### Crystals of space group P-4m2 that contain nitrogen: density and lattice parameter a

Calculated density and lattice parameter a of 9 crystals of space group P-4m2 that contain nitrogen (MACE-MPA-0+D3(BJ), MACE). The mean atomic mass is not calculated but follows from the formula.

```
crystal    mean atomic mass (u)  density (g/cm³)   a (Å)
In2PN                        69             5.74  3.8385
YInN2                        58             5.62  3.6828
InAlN2                       42             5.56  3.2703
Al2GaInN4                    37             5.19  3.2041
GaAlN2                       31             4.74  3.1386
YAlN2                        36             4.30  3.4550
GaAl3N4                      26             4.01  3.1162
AlBN2                        16             3.43  2.8024
ScAlN2                       25             3.39  3.3131
```

Where the mean atomic mass is higher, the lattice parameter a is mostly larger as well. Compared with YAlN2, InAlN2 has the higher mean atomic mass (42 u against 36 u), yet its lattice parameter a of 3.2703 Å is smaller than the 3.4550 Å of YAlN2. Mean lattice parameter a: 3.4989 Å for the 4 crystals that contain indium, 3.1651 Å for the rest.